We calculated the shortest interatomic distance and band gap for 10 crystals of two elements using r2SCAN in the unnamed plane-wave code, and the results are gathered in the table.

| crystal | shortest distance (Å) | band gap (eV) |
|---|---|---|
| YbSi2 (fluorite) | 2.785 | 0.00 |
| Co2Si (Pnma) | 2.272 | 0.00 |
| Fe2Si (P-3m1) | 2.352 | 0.00 |
| Zr3Si2 (P4/mbm) | 2.451 | 0.00 |
| PdGe (rock salt) | 2.583 | 0.00 |
| TeO2 (fluorite) | 2.311 | 1.00 |
| CdS (zinc blende) | 2.545 | 1.54 |
| Ga2O3 (C2/m) | 1.833 | 3.03 |
| BiF3 (ReO3 type) | 2.263 | 3.55 |
| ZrO2 (P2_1/c) | 2.054 | 4.16 |

There is a general tendency for a larger band gap to go with a smaller shortest interatomic distance. Do not expect it to hold for every pair. A case that breaks the pattern is CdS. Its band gap of 1.54 eV is larger than the 0.00 eV of Co2Si, and yet its shortest interatomic distance, at 2.545 Å, is larger than the 2.272 Å of Co2Si. A mean band gap of 0.00 eV is found for the 4 crystals that contain silicon, against 2.21 eV for the remaining ones.